**Calculated density and lattice parameter a for crystals of space group P4/mmm that contain cobalt**

We calculated the density and lattice parameter a of 10 crystals of space group P4/mmm that contain cobalt with rSCAN, using VASP 6.6.1, and the results are collected in the table.

| crystal | density (g/cm³) | a (Å) |
|---|---|---|
| TiAlCo2 | 6.54 | 4.099 |
| Al4CoNi3 | 6.15 | 2.843 |
| TaCoRu2 | 13.45 | 3.790 |
| NbCoRu2 | 10.72 | 3.795 |
| Al2CoNi | 6.18 | 2.867 |
| LiCoO2 | 5.04 | 2.929 |
| Fe2CoNi | 8.39 | 2.875 |
| NbCo2Rh | 10.30 | 3.715 |
| CoNiRu2 | 10.77 | 2.978 |
| Y2Al8Co | 3.85 | 4.192 |

- We see no systematic link between the density and the lattice parameter a among these crystals.
- NbCoRu2 and CoNiRu2 have nearly the same density, 10.72 g/cm³ and 10.77 g/cm³, yet their lattice parameters a differ clearly: 3.795 Å against 2.978 Å.
- The largest lattice parameter a in the table belongs to Y2Al8Co, at 4.192 Å, and the smallest to Al4CoNi3, at 2.843 Å.